The table holds calculated volume per atom and maximum zone-centre phonon frequency without LO shift for 9 crystals that contain rubidium. The method was SevenNet-0, and the program was SevenNet.

| crystal | structure | volume per atom (Å³) | max. phonon at Γ, no LO shift (cm⁻¹) |
|---|---|---|---|
| RbLaTiNbO6 | F-43m | 13.03 | 707.18 |
| RbAlO2 | Pna2_1 | 16.16 | 888.72 |
| Rb2Sn2O5 | P4/mmm | 16.96 | 675.13 |
| RbZn2BCl2O3 | R32 | 22.52 | 1211.01 |
| Rb4Ni3Pd3S8 | C2 | 24.83 | 342.55 |
| RbLuSe2 | R-3m | 30.04 | 158.37 |
| RbCdBr3 | P6_3/mmc | 35.50 | 167.53 |
| CsRbPb2Br6 | P4/mmm | 43.08 | 154.25 |
| RbK2BiI6 | Fm-3m | 54.74 | 125.40 |

Of all the crystals, RbZn2BCl2O3 has the highest maximum zone-centre phonon frequency without LO shift. It is 1211.01 cm⁻¹. At the other end stands RbK2BiI6, with 125.40 cm⁻¹. Crystals with a higher maximum zone-centre phonon frequency without LO shift mostly have a smaller volume per atom.

RbZn2BCl2O3 has a higher maximum zone-centre phonon frequency without LO shift than RbLaTiNbO6 (1211.01 cm⁻¹ against 707.18 cm⁻¹). Yet its volume per atom is larger: 22.52 Å³ against 13.03 Å³. Take the 4 crystals that contain oxygen. Their maximum zone-centre phonon frequency without LO shift is 870.51 cm⁻¹ on average. The remaining crystals average 189.62 cm⁻¹.